This section reports calculated values of the outward shift of the neighbours and gap between filled and empty levels for 10 tellurium vacancies in crystals that contain tellurium. All calculations were carried out in VASP at the rev-vdW-DF2 level.

| crystal | crystal structure | defect | mean outward shift of neighbours (Å) | gap between filled and empty levels (eV) |
|---|---|---|---|---|
| Mo4Te7S | P3m1 | Te vacancy (site 3 of 7), cell of 35 atoms | 0.14 | 0.00 |
| Mo2Te3Se | P-3m1 | Te vacancy (site 2 of 3), cell of 35 atoms | 0.11 | 0.00 |
| GeSb2Te4 | R3m | Te vacancy (next to 3 Ge), cell of 27 atoms | 0.07 | 0.00 |
| Mo4Te6SeS | P3m1 | Te vacancy (site 6 of 6), cell of 35 atoms | 0.00 | 0.00 |
| WMoTe2S2 | P3m1 | Te vacancy (next to 3 Mo), cell of 23 atoms | -0.05 | 0.00 |
| Ge2Bi2Te5 | P-3m1 | Te vacancy (next to 6 Ge), cell of 35 atoms | -0.07 | 0.00 |
| Mo4Te5SeS2 | Pm | Te vacancy (site 5 of 5), cell of 23 atoms | -0.08 | 0.05 |
| SnBiSbTe4 | R3m | Te vacancy (next to 3 Bi), cell of 27 atoms | -0.14 | 0.32 |
| GeBiSb3Te7 | P3m1 | Te vacancy (site 3 of 7), cell of 35 atoms | -0.17 | 0.16 |
| MnBi2Te4 | R-3m | Te vacancy (3-fold site), +3% biaxial strain in the (0001) plane, cell of 27 atoms | -0.20 | 0.21 |

The gap between filled and empty levels and the outward shift of the neighbours show a broad tendency to run in opposite directions. Crystals with a larger gap between filled and empty levels mostly have a smaller outward shift of the neighbours. A counterexample is provided by the Te vacancy in SnBiSbTe4 and the Te vacancy in GeBiSb3Te7. The former has the larger gap between filled and empty levels, 0.32 eV as opposed to 0.16 eV, but the larger outward shift of the neighbours, -0.14 Å as opposed to -0.17 Å.